For 8 crystals of three elements, band gaps were calculated with optB88-vdW, using VASP 6.6.1. The results are tabulated below. All structures were relaxed with rev-vdW-DF2 before these calculations. Atomic masses were taken from the formulas. They are not calculation output.

| crystal | band gap (eV) | mean atomic mass (u) |
|---|---|---|
| ZrTiTe4 (P-3m1) | 0.0 | 108.2 |
| Ge2SeS (P2_1/m) | 1.0 | 64.1 |
| NbWTe4 (P-6m2) | 0.0 | 131.2 |
| Ge8Se7S (Cm) | 0.8 | 72.9 |
| Al3B5N8 (Pmm2) | 3.5 | 15.4 |
| AlBN2 (P3m1) | 2.0 | 16.5 |
| TaWTe4 (P-6m2) | 0.0 | 145.9 |
| MoTeSe (P-3m1) | 0.4 | 100.8 |

For the 4 crystals that contain tellurium, the mean band gap comes to 0.1 eV. The other crystals give 1.8 eV. The table shows band gap falling as mean atomic mass rises. Crystals with a higher mean atomic mass mostly have a smaller band gap.